Calculated Fermi velocity and maximum atomic spin moment for crystals of space group Pmm2

All values in the following table come from PBEsol calculations in VASP and give the Fermi velocity and maximum atomic spin moment of 15 crystals of space group Pmm2.

| crystal | mean Fermi velocity (×10⁵ m/s) | max. spin moment of an atom (μB) |
|---|---|---|
| Ti2AgPd | 2.517 | 0.1 |
| CoPdGe2 | 2.940 | 0.3 |
| CoNiSn2 | 3.072 | 0.3 |
| Ni3Ir | 1.817 | 0.7 |
| RbCeSeO | 0.423 | 0.8 |
| TiCo2Ag | 2.314 | 1.0 |
| TiSnPbC | 2.965 | 1.0 |
| CoCuRu2 | 2.509 | 1.3 |
| KVTeO | 3.971 | 2.1 |
| FeCo3 | 2.185 | 2.3 |
| MgVPBr | 2.176 | 2.4 |
| CaVAsBr | 2.782 | 2.6 |
| FeCo2Pd | 2.597 | 2.7 |
| FeCo2Pt | 2.629 | 2.7 |
| DyZrHf2 | 1.036 | 4.7 |

DyZrHf2 shows the largest maximum atomic spin moment in this set, 4.7 μB, and Ti2AgPd the smallest, 0.1 μB. No clear trend links the Fermi velocity to the maximum atomic spin moment in the data shown here. Averaged over the 3 crystals that contain titanium, the maximum atomic spin moment is 0.7 μB, compared with 1.9 μB for the rest.